### Exercise: gap between filled and empty levels and maximum atomic spin moment for a set of phosphorus-doped crystals that contain oxygen

For this exercise we take 8 phosphorus-doped crystals that contain oxygen and tabulate their gap between filled and empty levels and maximum atomic spin moment. Every value was calculated with HSE06, using the unnamed plane-wave code. The crystal structures had been relaxed beforehand with PBEsol.

```
crystal     crystal structure                     defect  gap between filled and empty levels (eV)  max. spin moment of an atom (μB)
TiSiGeSnO8               Imm2  P-doped, cell of 36 atoms                                     2.031                               0.4
HfTiO4                 P2_1/m  P-doped, cell of 48 atoms                                     0.356                               0.4
GeTe2O6                P2_1/c  P-doped, cell of 36 atoms                                     2.071                               0.4
La3FeO6                    R3  P-doped, cell of 30 atoms                                     1.477                               3.9
La5YO9                     Cm  P-doped, cell of 30 atoms                                     1.308                               0.5
CdSO4                  Pmn2_1  P-doped, cell of 24 atoms                                     2.600                               0.3
MgV2O6                   C2/m  P-doped, cell of 54 atoms                                     1.984                               0.7
LuScSi2O7                  C2  P-doped, cell of 33 atoms                                     2.192                               0.3
```

The gap between filled and empty levels and the maximum atomic spin moment broadly move in opposite directions: the crystals with a larger gap between filled and empty levels are, for the most part, those with a smaller maximum atomic spin moment. This does not hold for every pair. Although the gap between filled and empty levels of P-doped MgV2O6 (1.984 eV) is larger than that of P-doped HfTiO4 (0.356 eV), the maximum atomic spin moment of P-doped MgV2O6 is larger: 0.7 μB against 0.4 μB. Looking down the gap between filled and empty levels column, the values run from 0.356 eV for P-doped HfTiO4 up to 2.600 eV for P-doped CdSO4.